# Computed band gaps of crystals of space group Pmc2_1

For 6 crystals of space group Pmc2_1, the band gaps were computed with HSE06@PBE in GPAW 26.7.0. The table shows them. The structures used here were relaxed beforehand with PBE+D3(BJ). The mean atomic mass column comes from the formula, not from the calculations.

```
crystal,mean atomic mass (u),band gap (eV)
Mo2TeSe3,93,1.1
Bi2SeSCl2,100,2.3
TeO2,53,4.4
BiSbTe3,143,0.7
SeO2,37,5.0
SO2,21,5.7
```

Of the crystals in the table, SO2 has the largest band gap, 5.7 eV, and BiSbTe3 the smallest band gap, 0.7 eV. In most cases, the crystal with the larger band gap has the lower mean atomic mass.

Not every pair follows the tendency. Bi2SeSCl2 has a larger band gap than Mo2TeSe3 (2.3 eV against 1.1 eV), yet its mean atomic mass of 100 u is higher than the 93 u of Mo2TeSe3. For the 3 crystals that contain oxygen, the band gap averages 5.0 eV. The remaining crystals average 1.4 eV.